Below you find the defect formation energy, maximum shift of a host atom and outward shift of the neighbours for 8 titanium vacancies. The numbers are calculated values. We used PET-OMat-S in UPET.

| crystal | crystal structure | defect | defect formation energy (eV) | max. shift of a host atom (Å) | mean outward shift of neighbours (Å) |
|---|---|---|---|---|---|
| NaTiO2 | R-3m | Ti vacancy, cell of 27 atoms | 1.01 | 0.218 | 0.20 |
| HfTiO4 | I-4m2 | Ti vacancy, cell of 29 atoms | 15.47 | 0.812 | 0.18 |
| HfTiCN | R3m | Ti vacancy, cell of 27 atoms | 5.23 | 0.117 | 0.10 |
| Zr2Ti3N5 | R-3m | Ti vacancy (site 1 of 2), cell of 39 atoms | 3.43 | 0.099 | 0.09 |
| TiAlC2 | R-3m | Ti vacancy, cell of 27 atoms | 7.59 | 0.118 | 0.07 |
| Ti4Pt4SiGe3 | Amm2 | Ti vacancy (site 1 of 3), cell of 23 atoms | 3.80 | 0.047 | 0.01 |
| Ti3Sb | Pm-3n | Ti vacancy, cell of 31 atoms | 1.25 | 0.126 | 0.01 |
| Ti3Al | P6_3/mmc | Ti vacancy, cell of 23 atoms | 1.63 | 0.079 | -0.01 |

The maximum shift of a host atom spans a range from 0.047 Å for the Ti vacancy in Ti4Pt4SiGe3 to 0.812 Å for the Ti vacancy in HfTiO4. In most cases a larger maximum shift of a host atom goes with a larger outward shift of the neighbours. The tendency does not always hold. For the Ti vacancy in Ti3Sb the maximum shift of a host atom is 0.126 Å, for the Ti vacancy in Zr2Ti3N5 it is 0.099 Å. The outward shift of the neighbours of the Ti vacancy in Ti3Sb is 0.01 Å, which is smaller than the 0.09 Å of the Ti vacancy in Zr2Ti3N5.

The defects are neutral. Their energies are for atoms exchanged with the pure elements.